### Density and Young's modulus of crystals of space group Pm-3m

This table gives calculated values of the density and Young's modulus for 9 crystals of space group Pm-3m, obtained with MACE-MPA-0 in MACE 0.3.16.

| crystal | density (g/cm³) | Young's modulus (GPa) |
|---|---|---|
| Ca3ZnO4 | 3.9 | 173.14 |
| Bi | 9.9 | 38.41 |
| Pb4SeS3 | 7.4 | 61.40 |
| LuSc3S4 | 5.0 | 142.98 |
| Mg3CdO4 | 4.7 | 198.51 |
| BaCd3O4 | 7.1 | 126.22 |
| Ce3ZrO8 | 6.8 | 173.44 |
| Si3GeC4 | 4.6 | 372.19 |
| LaB6 | 4.6 | 267.00 |

The density ranges from 3.9 g/cm³ for Ca3ZnO4 to 9.9 g/cm³ for Bi. As a rule, a higher Young's modulus goes with a lower density, though not in every case. Mg3CdO4 and Ca3ZnO4 run against this tendency. Although the Young's modulus of Mg3CdO4 is higher, 198.51 GPa as against 173.14 GPa, its density (4.7 g/cm³) is higher than that of Ca3ZnO4 (3.9 g/cm³). With Young's moduli of 173.14 GPa and 173.44 GPa, Ca3ZnO4 and Ce3ZrO8 are almost equal in Young's modulus. Their densities, 3.9 g/cm³ and 6.8 g/cm³, are not.